### Elastic constant C11, basal-plane thermal expansion coefficient at 300 K and formation energy across crystals that contain oxygen

The table below lists the elastic constant C11, basal-plane thermal expansion coefficient at 300 K and formation energy of 10 crystals that contain oxygen, calculated with PBEsol in Quantum ESPRESSO.

```
crystal  structure  C11 (GPa)  basal-plane thermal expansion coefficient at 300 K (×10⁻⁶/K)  formation energy (eV/atom)
SiO2      P4_12_12         53                                                          24.1                      −2.875
CdHgO2        R-3m         99                                                          10.0                      −0.742
CaCrO4    I4_1/amd        143                                                           5.4                      −2.450
MgHgO2        R-3m        144                                                          14.7                      −1.597
BaTiO3         R3m        264                                                           8.3                      −3.229
KNbO2     P6_3/mmc        324                                                           7.0                      −2.223
ZrO2      P4_2/nmc        370                                                           9.0                      −3.525
ZrCO4     I4_1/amd        387                                                           5.7                      −2.384
SiO2        rutile        420                                                           5.4                      −2.806
ZnSiO3         R-3        433                                                           5.4                      −2.264
```

The elastic constant C11 is highest for ZnSiO3, where it reaches 433 GPa, and lowest for SiO2 (P4_12_12), where it comes to 53 GPa. We can see a general tendency here: where the elastic constant C11 is higher, the basal-plane thermal expansion coefficient at 300 K is mostly smaller. ZrO2 is one case that doesn't fit. Its elastic constant C11 of 370 GPa is higher than the 143 GPa of CaCrO4. Its basal-plane thermal expansion coefficient at 300 K of 9.0 ×10⁻⁶/K is larger than the 5.4 ×10⁻⁶/K of CaCrO4.